# Table of volumes per atom: crystals that contain yttrium

I computed the volumes per atom for 9 crystals that contain yttrium with PBEsol, using VASP, and collect the results in the following table. Unlike the other columns, the mean atomic mass comes from the formula and not from any calculation.

| crystal | structure | mean atomic mass (u) | volume per atom (Å³) |
|---|---|---|---|
| KYSO | P2/m | 44.0 | 21.55 |
| Y2C3 | I-43d | 42.8 | 13.52 |
| TbYGa4 | P6/mmm | 87.8 | 20.21 |
| YPt2Sn | Heusler | 149.4 | 19.03 |
| YSc2N3 | P-3m1 | 36.8 | 12.20 |
| YPtBi | half-Heusler | 164.3 | 24.49 |
| YIr2 | cubic Laves | 157.8 | 17.54 |
| Y2Cu3BiO6 | C2/m | 56.1 | 15.65 |
| YScBN3 | I4mm | 31.1 | 11.69 |

Crystals with a larger volume per atom mostly have a higher mean atomic mass as well. The tendency does not hold for KYSO and YIr2: although the volume per atom of KYSO (21.55 Å³) is larger than that of YIr2 (17.54 Å³), the mean atomic mass of KYSO (44.0 u) is lower than that of YIr2 (157.8 u). The volume per atom ranges from 11.69 Å³ for YScBN3 up to 24.49 Å³ for YPtBi.